This entry records calculated density, formation energy and volume per atom for 14 crystals of space group I-4m2 that contain tin. All values were obtained with PET-OMAD-S as implemented in UPET.

| crystal | density (g/cm³) | formation energy (eV/atom) | volume per atom (Å³) |
|---|---|---|---|
| SnBi2Te4 | 7.3 | -0.1307 | 33.920 |
| SnPb4Se5 | 7.0 | -0.2917 | 31.815 |
| Si12SnC3 | 3.1 | 0.2913 | 16.616 |
| Si3Sn2C | 4.6 | 0.5012 | 20.071 |
| Si12Sn3C | 3.5 | 0.2299 | 20.792 |
| Ge4SnC | 5.7 | 0.4548 | 20.311 |
| Si7Sn3 | 3.9 | 0.1060 | 23.782 |
| Si4GeSn | 3.7 | 0.0803 | 22.520 |
| SnSb2Te4 | 6.4 | -0.0686 | 32.240 |
| Si2GeSnC2 | 4.9 | 0.4005 | 15.253 |
| Si4Ge5Sn | 4.4 | 0.0391 | 22.521 |
| Si3GeSn2 | 4.4 | 0.1209 | 24.918 |
| Si9Sn | 2.9 | 0.0527 | 21.265 |
| Ge2Sn3C | 6.0 | 0.4383 | 23.751 |

Of the crystals in the table, SnBi2Te4 has the largest volume per atom (33.920 Å³) and Si2GeSnC2 the smallest (15.253 Å³). A higher formation energy generally goes together with a smaller volume per atom in this table. Si3GeSn2 and Si4Ge5Sn run against this tendency. Si3GeSn2 has the higher formation energy of the two (0.1209 eV/atom against 0.0391 eV/atom), yet its volume per atom is larger (24.918 Å³ against 22.521 Å³). The comparison of Ge2Sn3C with Si12Sn3C gives one more exception. Ge2Sn3C has the higher formation energy (0.4383 eV/atom, against 0.2299 eV/atom for Si12Sn3C), while its volume per atom of 23.751 Å³ is nonetheless larger than the 20.792 Å³ found for Si12Sn3C.